Calculated outward shift of the neighbours, gap between filled and empty levels, maximum shift of a host atom and defect formation energy of point defects in crystals that contain oxygen

The outward shift of the neighbours, gap between filled and empty levels, maximum shift of a host atom and defect formation energy of 12 point defects in crystals that contain oxygen are listed below. They were computed with the unnamed plane-wave code, using PBEsol.

\begin{tabular}{lrrrrrr}
\hline
crystal & crystal structure & defect & mean outward shift of neighbours (Å) & gap between filled and empty levels (eV) & max. shift of a host atom (Å) & defect formation energy (eV) \\
\hline
HfO2 & P2\_1/c & Hf vacancy, cell of 23 atoms & 0.198 & 0.00 & 0.51 & 16.8 \\
ScZrTaO6 & P4\_2nm & Sc-on-Zr antisite, cell of 36 atoms & 0.012 & 0.00 & 0.06 & 2.2 \\
SrRuTeO6 & P312 & O vacancy, cell of 26 atoms & -0.086 & 0.16 & 0.25 & 2.8 \\
GaInO3 & Cm & In vacancy (6-fold site), cell of 29 atoms & 0.210 & 0.22 & 0.75 & 8.7 \\
Y2SiGeO7 & Cm & Si vacancy, cell of 54 atoms & 0.142 & 0.26 & 0.59 & 16.0 \\
CaFeP2O7 & P-1 & Ca-on-Fe antisite, cell of 44 atoms & 0.161 & 0.36 & 0.29 & -5.1 \\
ScZn3GaO6 & R3m & O vacancy (site 3 of 6), cell of 32 atoms & -0.133 & 0.83 & 0.27 & 4.2 \\
W4S3O5 & – & S vacancy (site 1 of 2), sheet, cell of 35 atoms & 0.003 & 0.86 & 0.15 & 2.7 \\
GeSnO4 & P2/c & O vacancy (next to 2 Ge and 1 Sn), cell of 23 atoms & -0.068 & 1.46 & 0.52 & 3.7 \\
K2CO3 & C2/c & C vacancy, cell of 35 atoms & -0.333 & 2.49 & 0.80 & 6.7 \\
NaLiNb2O6 & R3 & Na-on-Li antisite, cell of 40 atoms & 0.075 & 3.09 & 0.13 & 0.4 \\
Zr2HfTiO8 & I-42m & Hf-on-Zr antisite, cell of 48 atoms & -0.008 & 3.46 & 0.01 & -0.1 \\
\hline
\end{tabular}

- At the top of the range in maximum shift of a host atom stands the C vacancy in K2CO3, with 0.80 Å. At the bottom stands the Hf-on-Zr antisite in Zr2HfTiO8, with 0.01 Å.
- In most cases, a higher defect formation energy goes with a larger maximum shift of a host atom.
- The Hf vacancy in HfO2 does not fit the pattern when set beside the C vacancy in K2CO3. Its defect formation energy is higher (16.8 eV against 6.7 eV). Its maximum shift of a host atom is smaller (0.51 Å against 0.80 Å).

The defect energies assume exchange of atoms with the pure elements. The defects are neutral.